r2SCAN+D3(BJ)-ATM calculations in the unnamed plane-wave code supplied the maximum atomic spin moment and maximum gap near the Fermi level of the 8 point defects in crystals that contain oxygen in the following table. No relaxation was performed at this stage. The structures had already been relaxed with r2SCAN.

| crystal | crystal structure | defect | max. spin moment of an atom (μB) | max. gap near the Fermi level (eV) |
|---|---|---|---|---|
| Th2SiGeO8 | I-4m2 | In-doped, cell of 48 atoms | 0.0 | 4.8 |
| SiGeO4 | C2 | 12.5% Al | 0.2 | 4.4 |
| Sc3GaO6 | R-3 | Ga vacancy, cell of 39 atoms | 0.4 | 4.2 |
| Ac2BrClO2 | P4mm | S-doped, cell of 24 atoms | 0.7 | 3.5 |
| BaSrZrTiO6 | F-43m | Zr-on-Ba antisite, cell of 40 atoms | 0.9 | 2.8 |
| TaAlO4 | Pbcn | W-doped, cell of 48 atoms | 0.4 | 2.7 |
| CaTiGeO5 | C2/c | V-doped, cell of 32 atoms | 0.8 | 1.7 |
| Ba2CaMoO6 | I4/m | Mo interstitial, cell of 31 atoms | 0.9 | 1.2 |

Sorting the table by maximum atomic spin moment shows the maximum gap near the Fermi level decreasing for the most part. The tendency fails for S-doped Ac2BrClO2 relative to W-doped TaAlO4: the maximum atomic spin moment is larger for S-doped Ac2BrClO2 (0.7 μB, as against 0.4 μB), whereas the maximum gap near the Fermi level is larger (3.5 eV, as against 2.7 eV). Averaged over the 3 crystals that contain germanium, the maximum atomic spin moment is 0.3 μB, against 0.7 μB for the others.